Using PBE in VASP, the distance to the site's neighbours and substitution energy were calculated for 8 zinc-doped crystals, and these values make up the table below.

| crystal | crystal structure | defect | mean distance to neighbours (Å) | substitution energy (eV) |
|---|---|---|---|---|
| Nb3Ga3N8 | Pm | Zn-doped, cell of 28 atoms | 2.0533 | 1.96 |
| GaInO3 | R32 | Zn-doped, cell of 40 atoms | 2.1768 | 2.05 |
| CuAg3Cl4 | P-43m | Zn-doped, cell of 32 atoms | 2.3356 | -0.16 |
| InTlCu2Se4 | I-4 | Zn-doped, cell of 32 atoms | 2.5057 | -0.60 |
| Al3SbAs2 | Imm2 | Zn-doped, cell of 30 atoms | 2.5334 | 0.83 |
| AlNiCu | P3m1 | Zn-doped, cell of 27 atoms | 2.6402 | 0.09 |
| GaAlSb2 | P-4m2 | Zn-doped, cell of 32 atoms | 2.6555 | 0.38 |
| Tl2PdCl4 | P4/mmm | Zn-doped, cell of 28 atoms | 2.8837 | 0.99 |

The distance to the site's neighbours does not follow the substitution energy in any obvious pattern across this set of crystals. The two ends of the range of distance to the site's neighbours are Zn-doped Tl2PdCl4, with the largest distance to the site's neighbours of 2.8837 Å, and Zn-doped Nb3Ga3N8, with the smallest distance to the site's neighbours of 2.0533 Å.